Computed defect formation energy and gap between filled and empty levels of oxygen vacancies

This table collects calculated defect formation energy and gap between filled and empty levels for 6 oxygen vacancies. The method throughout is r2SCAN, and the program is VASP.

```
crystal    crystal structure                                                     defect  defect formation energy (eV)  gap between filled and empty levels (eV)
ScAlO3                   R3c                                O vacancy, cell of 69 atoms                           7.1                                       2.2
Al3GaO6                   Cm                  O vacancy (site 2 of 6), cell of 29 atoms                           6.5                                       3.6
MoPbO4                I4_1/a                                O vacancy, cell of 23 atoms                           5.2                                       0.5
TaGa2SbO8               Cmmm  O vacancy (next to 1 Ga, 1 Sb and 1 Ta), cell of 23 atoms                           3.9                                       1.9
MnHO2                 P2_1/c                  O vacancy (3-fold site), cell of 31 atoms                           3.8                                       0.8
Rh2O3                   R-3c                                O vacancy, cell of 39 atoms                           1.7                                       0.5
```

Among these crystals the defect formation energy is highest for the O vacancy in ScAlO3 and lowest for the O vacancy in Rh2O3, with values of 7.1 eV and 1.7 eV. Broadly, the gap between filled and empty levels follows the defect formation energy: a higher defect formation energy mostly goes with a larger gap between filled and empty levels. One exception is the O vacancy in MoPbO4. Its defect formation energy is higher than that of the O vacancy in MnHO2 (5.2 eV against 3.8 eV), yet its gap between filled and empty levels is smaller (0.5 eV against 0.8 eV). These energies describe neutral defects, where atoms are exchanged with the pure elements.